The volume per atom and minimum direct gap of crystals of two elements

We calculated the volume per atom and minimum direct gap of 12 crystals of two elements using r2SCAN as implemented in VASP. The table below collects the values. Unlike the other columns, the mean atomic mass required no calculation beyond the formula.

| crystal | volume per atom (Å³) | minimum direct gap (eV) | mean atomic mass (u) |
|---|---|---|---|
| BiS2 (C2/m) | 24.976 | 1.602 | 91.0 |
| Sc2O3 (R-3c) | 11.783 | 4.870 | 27.6 |
| ZrO2 (C2/m) | 14.879 | 5.165 | 41.1 |
| PbS (zinc blende) | 35.985 | 1.443 | 119.6 |
| AgO (P2_1/c) | 13.505 | 0.426 | 61.9 |
| Si2Ge (Imm2) | 20.894 | 1.280 | 42.9 |
| SiO2 (Cmcm) | 18.597 | 6.180 | 20.0 |
| TiO2 (P2_1/c) | 9.701 | 2.708 | 26.6 |
| MgTe2 (Pa-3) | 29.543 | 1.394 | 93.2 |
| Nb2S5 (Pbam) | 26.873 | 0.648 | 49.4 |
| Ta2S5 (Pbam) | 26.421 | 0.831 | 74.6 |
| As2O3 (Fdd2) | 17.896 | 4.002 | 39.6 |

The largest volume per atom belonged to PbS (35.985 Å³), the smallest to TiO2 (9.701 Å³). Broadly, the crystals with the higher mean atomic masses were also those with the larger volumes per atom. The tendency did not hold for AgO and SiO2. Although AgO had the higher mean atomic mass, 61.9 u against 20.0 u, its volume per atom was smaller (13.505 Å³ against 18.597 Å³). The mean volume per atom was 14.393 Å³ for the 6 crystals that contain oxygen and 27.449 Å³ for the remainder.